Results for crystals that contain zirconium: density and volume per atom

The table below lists the density and volume per atom of 14 crystals that contain zirconium, calculated with SevenNet-l3i5 in SevenNet 0.13.0.

```
crystal             density (g/cm³)  volume per atom (Å³)
Zr10Al3Sb3 (P-62m)              6.4                 21.87
LuZrAu4 (C2/m)                 14.7                 19.80
MgZrGaRu (F-43m)                6.9                 17.32
ZrTiSnPbO6 (Pmm2)               6.4                 14.53
ZrTaPb2O6 (P4/mmm)              9.1                 14.33
ZrGe3Sn2O9 (P-3m1)              5.4                 14.11
ZrFePb2O6 (Fm-3m)               8.2                 13.35
Zr2CO (P4/mmm)                  7.0                 12.50
ZrHfSi2O8 (P2)                  5.4                 11.62
ZrHf3O8 (P-1)                   9.2                 11.39
ZrHf3O8 (P-4m2)                 9.2                 11.38
ZrHf2TiO8 (P-42m)               7.8                 11.02
Zr3TiO8 (Pm-3m)                 5.7                 10.91
ZrSiO4 (P2_1)                   4.9                 10.29
```

Of the crystals in the table, LuZrAu4 has the highest density at 14.7 g/cm³, and ZrSiO4 the lowest at 4.9 g/cm³. No clear relation between the volume per atom and the density can be seen in this table. The density is obtained as the mean atomic mass divided by the volume per atom. With the mass in u and the volume in Å³, multiplication by 1.6605 gives the density in g/cm³. The 11 crystals that contain oxygen have a mean density of 7.1 g/cm³, compared with 9.3 g/cm³ for the remaining ones. Calculations of this kind do not establish whether all of these crystals can be synthesised, and some of them exist only on paper.